**A look at density, maximum zone-centre phonon frequency without LO shift and mean nearest-neighbour distance in elemental crystals**

What follows are the calculated density, maximum zone-centre phonon frequency without LO shift and mean nearest-neighbour distance of 10 elemental crystals. The method was WC, and the program was SIESTA.

```
crystal  structure  density (g/cm³)  max. phonon at Γ, no LO shift (cm⁻¹)  mean nearest-neighbour distance (Å)
Si         diamond             2.29                                516.22                               2.3660
Si        P6_3/mmc             2.29                                511.88                               2.3610
Li             hcp             0.57                                331.49                               3.0576
Ni             hcp             9.30                                310.28                               2.4517
Ru             hcp            12.44                                271.78                               2.6425
Rh             hcp            12.46                                245.31                               2.6746
Co             hcp             9.37                                243.14                               2.4460
Zr             hcp             6.72                                162.16                               3.1572
Lu             hcp            10.65                                129.66                               3.3228
La        P6_3/mmc             6.67                                107.67                               3.6425
```

The maximum zone-centre phonon frequency without LO shift spans a range from 107.67 cm⁻¹ for La to 516.22 cm⁻¹ for Si (diamond). Look down the table, and a pattern appears. A larger mean nearest-neighbour distance generally goes with a lower maximum zone-centre phonon frequency without LO shift. Compare Li with Co. The mean nearest-neighbour distance is 3.0576 Å for Li and 2.4460 Å for Co. The maximum zone-centre phonon frequency without LO shift is 331.49 cm⁻¹ for Li and 243.14 cm⁻¹ for Co. So Li has the larger mean nearest-neighbour distance but the higher maximum zone-centre phonon frequency without LO shift.